# Calculated densities of states near the Fermi level of crystals of two elements

The table lists the densities of states near the Fermi level of 10 crystals of two elements, which we calculate with PBE in Quantum ESPRESSO. The calculations start from structures relaxed with PBEsol. The mean atomic mass is fixed by the formula and needs no calculation.

```
crystal	DOS within 0.2 eV of the Fermi level (states/eV per atom)	mean atomic mass (u)
IrSn (P6/mmm)	0.30	155.5
PtSi (wurtzite)	0.32	111.6
ScAg (CsCl type)	0.84	76.4
BaAl2 (P4/nmm)	0.28	63.8
NbP (Pnma)	0.39	61.9
Mg3In2 (R-3m)	0.47	60.5
MoN (P-62m)	0.81	55.0
Mn6O (P-31m)	1.13	49.4
Si7C (R3m)	0.08	26.1
BP (rock salt)	0.37	20.9
```

Mn6O has the highest density of states near the Fermi level in the table (1.13 states/eV per atom), and Si7C has the lowest density of states near the Fermi level (0.08 states/eV per atom). No consistent trend links the mean atomic mass to the density of states near the Fermi level among the crystals listed.